This entry gives the calculated densities of states at the Fermi level for 6 crystals that contain nitrogen, obtained with r2SCAN+rVV10 in VASP 6.6.1. The geometries rest on a prior relaxation with PBEsol, a different method from the one used for the values. The calculations do not produce the mean atomic mass. The formula alone determines it.

```
crystal   structure  DOS at the Fermi level (states/eV per atom)  mean atomic mass (u)
Ta4C3N         Fmm2                                        0.590                 96.73
Ti4Al2CN      P-3m1                                        0.482                 33.93
ZrHfN          Cmmm                                        0.415                 94.57
InTlSbN        P3m1                                        0.377                113.74
GaInSbN        P3m1                                        0.212                 80.08
InBSbN         P3m1                                        0.113                 65.35
```

No clear pattern connects the mean atomic masses in this table with the densities of states at the Fermi level.